Take 15 point defects in crystals that contain sulfur. Their gap between filled and empty levels and maximum shift of a host atom, as listed below, were obtained from r2SCAN+rVV10 calculations in the unnamed plane-wave code.

```
crystal      crystal structure                                                                       defect  gap between filled and empty levels (eV)  max. shift of a host atom (Å)
Zr3Te2S                    R32                                            Zr interstitial, cell of 25 atoms                                      0.00                          1.276
SnS2                 CdI2 type   S interstitial, +1.6% biaxial strain in the (0001) plane, cell of 28 atoms                                      0.84                          1.321
Mo2SBr2                   Cmcm                                            Mo interstitial, cell of 31 atoms                                      0.65                          0.352
Cd2SeS                   P-4m2                                           S-on-Se antisite, cell of 32 atoms                                      1.23                          0.086
MoS2                  P6_3/mmc  S interstitial, +0.75% biaxial strain in the (0001) plane, cell of 25 atoms                                      0.54                          1.025
CrCuS2                     R3m                                             S interstitial, cell of 29 atoms                                      0.59                          0.614
Y2CS                      R-3m                                            Cu interstitial, cell of 29 atoms                                      0.00                          0.226
Mo4Te5S3                    Cm                                            Te interstitial, cell of 25 atoms                                      0.18                          2.050
WMoTe2S2                 P-6m2        W vacancy, −1.6% biaxial strain in the (0001) plane, cell of 23 atoms                                      0.00                          0.296
GeSnSeS                     Pm                   S-on-Se antisite (next to 2 Ge and 1 Sn), cell of 32 atoms                                      0.86                          0.090
CdHgS2                     R3m                                             F interstitial, cell of 29 atoms                                      0.00                          0.216
W4Se7S                      Pm                                   Se vacancy (site 3 of 7), cell of 23 atoms                                      0.50                          0.088
WS2                   P6_3/mmc                                                  W vacancy, cell of 23 atoms                                      0.02                          0.094
Mo4Te3Se3S2               P3m1                                   Te vacancy (site 1 of 3), cell of 35 atoms                                      0.00                          0.075
PbS                          –                                          Pb vacancy, sheet, cell of 35 atoms                                      0.00                          0.405
```

The Te interstitial in Mo4Te5S3 has the largest maximum shift of a host atom here, 2.050 Å. The Te vacancy in Mo4Te3Se3S2 has the smallest, 0.075 Å. For these crystals, the maximum shift of a host atom and the gap between filled and empty levels show no clear link.